# The minimum direct gap and ionisation energy of films with (11-20) faces

The table below lists the minimum direct gap and ionisation energy of 8 films with (11-20) faces. I calculated all values with PBEsol in SIESTA.

| crystal | crystal structure | film | minimum direct gap (eV) | ionisation energy (eV) |
|---|---|---|---|---|
| GeSn(11-20) | P3m1 | 8.6 Å, H-capped | 0.59 | 4.37 |
| CaCu2S2(11-20) | P-3m1 | 7.7 Å | 1.55 | 3.89 |
| SiGe3(11-20) | P3m1 | 5.9 Å, H-capped | 2.38 | 4.95 |
| YTeF(11-20) | R-3m | 4.1 Å | 1.92 | 5.56 |
| ScGaN2(11-20) | P3m1 | 5.0 Å | 1.68 | 4.22 |
| Ge3Sn(11-20) | P3m1 | 8.3 Å, H-capped | 1.30 | 4.57 |
| Al2Ga3P5(11-20) | R3m | 7.7 Å | 1.50 | 5.37 |
| In4As2PN(11-20) | R3m | 10.2 Å | 0.45 | 4.95 |

The minimum direct gap tells me little about the ionisation energy here. The two do not seem to be related in any clear way. SiGe3(11-20) has the largest minimum direct gap here (2.38 eV), while In4As2PN(11-20) sits at the other end with 0.45 eV.